The table below lists the volume per atom and formation energy of 10 crystals that contain chromium, calculated with PBE+U in VASP. The column for mean atomic mass requires no calculation of the kind described above. It is determined by the formula.

| crystal | mean atomic mass (u) | volume per atom (Å³) | formation energy (eV/atom) |
|---|---|---|---|
| Cr3AlFe2O8 (C2) | 30 | 10.83 | −2.359 |
| LiNdCr2O6 (Pmc2_1) | 35 | 10.85 | −2.510 |
| Y2ZnCrO6 (P2_1/c) | 39 | 11.44 | −2.969 |
| Na2Cr3FeO8 (C2/m) | 28 | 11.63 | −2.016 |
| Pr2CrNiO6 (P2_1/c) | 49 | 12.01 | −2.805 |
| Sm3Cr5GeO14 (P3) | 44 | 12.89 | −2.683 |
| Ba2CaCr2O7 (Cmcm) | 44 | 13.48 | −2.639 |
| Na3Cr2AgO6 (P6_322) | 31 | 13.75 | −1.521 |
| Sr3CrCdO6 (R-3c) | 48 | 14.31 | −2.574 |
| MnCrTl2F7 (Imma) | 59 | 16.73 | −2.703 |

Of the crystals in the table, Na3Cr2AgO6 has the highest formation energy (−1.521 eV/atom) and Y2ZnCrO6 the lowest (−2.969 eV/atom). There is a general tendency for the formation energy to be lower in crystals whose mean atomic mass is higher. Sr3CrCdO6 and Y2ZnCrO6 run against this tendency. Sr3CrCdO6 has the higher mean atomic mass of the two (48 u against 39 u), yet its formation energy is higher (−2.574 eV/atom against −2.969 eV/atom).